Calculations with PBEsol in VASP have given us the densities of 14 crystals that contain nitrogen, which are set out in the table below. Unlike the other columns, the mean atomic mass was not calculated but taken from the formula of each crystal.

```
crystal              mean atomic mass (u)  density (g/cm³)
Ta3Nb3C2N (P3)                      95.51             11.8
Hf2NbVN4 (Pmm2)                     69.61             11.1
NbCrWN3 (R32)                       61.79             10.6
Hf2Ti3CrN6 (P-6)                    53.05              8.2
Mn3ZnN (Pm-3m)                      48.84              7.8
Ga3InN4 (Pmmm)                      47.50              7.7
ZrV5CN5 (P3m1)                      35.66              6.6
AlIn3N4 (P-43m)                     53.43              6.3
La2MnN2Cl2 (I4/mmm)                 61.67              5.9
TiVN2 (Pmm2)                        31.71              5.9
ZrTi6C2N5 (Cm)                      33.75              5.7
Y2Sc5AlN8 (C222)                    33.85              4.8
Y2AlN3 (R3)                         41.14              4.6
Mg2NCl (R-3m)                       24.52              2.9
```

The highest density in the table belongs to Ta3Nb3C2N (11.8 g/cm³), and the lowest to Mg2NCl (2.9 g/cm³). Looking across the table, the mean atomic mass and the density mostly move together, so that a higher mean atomic mass usually comes with a higher density. Against this trend, La2MnN2Cl2 combines a higher mean atomic mass than Ga3InN4 (61.67 u versus 47.50 u) with a density that is lower (5.9 g/cm³ versus 7.7 g/cm³). The comparison between La2MnN2Cl2 and Ga3InN4 is decided by the space each atom occupies. The atoms of La2MnN2Cl2 are heavier, but with a volume per atom of 17.315 Å³ against 10.270 Å³ they are spread out enough that La2MnN2Cl2 ends up the less dense crystal, since density is the mean atomic mass divided by the volume per atom. NbCrWN3 and La2MnN2Cl2 have almost the same mean atomic mass (61.79 u and 61.67 u), yet their density differs clearly, at 10.6 g/cm³ and 5.9 g/cm³.